**Calculated density, formation energy and volume per atom for crystals that contain titanium**

The density, formation energy and volume per atom of 9 crystals that contain titanium follow. They were calculated with MACE, using MACE-MPA-0. The mean atomic mass is not a calculated result. It follows from the formula.

```
crystal,structure,density (g/cm³),formation energy (eV/atom),mean atomic mass (u),volume per atom (Å³)
TiSnO4,I4_1md,5.5,-2.4636,38.43,11.643
LiTi2BiO6,R3,5.7,-2.5918,40.76,11.780
Zr2Ti3N5,I4/mmm,6.1,-1.6967,39.61,10.848
HfTi3Si3Ge,Pm,6.3,-0.7177,59.87,15.678
Ti5Te4,I4/m,6.4,-0.7128,83.30,21.752
HfTiSn2O6,Pmm2,6.5,-2.5470,55.98,14.245
TiNb2MoC2,Cm,7.4,-0.4772,58.94,13.278
Ti3W,P4/mmm,8.1,0.0504,81.86,16.696
TiTa3VC5,I4mm,11.0,-0.6803,70.17,10.617
```

The formation energy and the density tend to rise together. A higher formation energy usually comes with a higher density. An exception: Zr2Ti3N5 has a higher formation energy than HfTiSn2O6 (-1.6967 eV/atom against -2.5470 eV/atom). Its density is lower all the same (6.1 g/cm³ against 6.5 g/cm³).